Crystals of space group I-4: band gaps

We calculated the band gaps of 18 crystals of space group I-4. The method was WC, and the program was Quantum ESPRESSO 7.5. All calculations start from structures that PBEsol had already relaxed. The mean atomic mass is not a calculated result. It follows directly from the chemical formula.

| crystal | mean atomic mass (u) | band gap (eV) |
|---|---|---|
| In2HgTe4 | 134.4 | 0.5 |
| In2HgSe4 | 106.6 | 0.5 |
| ZrSnSe4 | 87.6 | 0.8 |
| Ga2CdGeN4 | 47.6 | 0.8 |
| NaGa2AgSe4 | 73.3 | 0.9 |
| In2HgS4 | 79.8 | 1.0 |
| ZrSnS4 | 56.4 | 1.3 |
| HgAl2Se4 | 81.5 | 1.4 |
| RbLaAu4O8 | 81.4 | 1.5 |
| SrCaAu4O8 | 74.5 | 1.6 |
| LiGeBSe4 | 58.0 | 1.7 |
| WMoPb2O8 | 68.5 | 2.7 |
| ZrHfTiSiO8 | 39.5 | 3.2 |
| ZrHfTi2O8 | 41.1 | 3.2 |
| ZrHfTiGeO8 | 43.2 | 3.3 |
| ZrHf2TiO8 | 52.0 | 3.4 |
| ZrHfGe2O8 | 45.2 | 4.0 |
| LiGeBO4 | 22.1 | 4.6 |

Of the crystals listed, 9 contain oxygen. These have a mean band gap of 3.1 eV, compared with 1.0 eV for the remainder. The band gap generally decreases with increasing mean atomic mass. This holds for most, though not necessarily all, of the crystals. SrCaAu4O8 and Ga2CdGeN4 run against this trend. SrCaAu4O8 has the higher mean atomic mass (74.5 u against 47.6 u). Yet its band gap is larger, at 1.6 eV against 0.8 eV. HgAl2Se4 and NaGa2AgSe4 likewise depart from the tendency. Of the two, HgAl2Se4 has the higher mean atomic mass (81.5 u against 73.3 u). Its band gap (1.4 eV) is still larger than that of NaGa2AgSe4 (0.9 eV). Some of these crystals exist only on paper. Calculations of this kind do not show whether all of them can be made.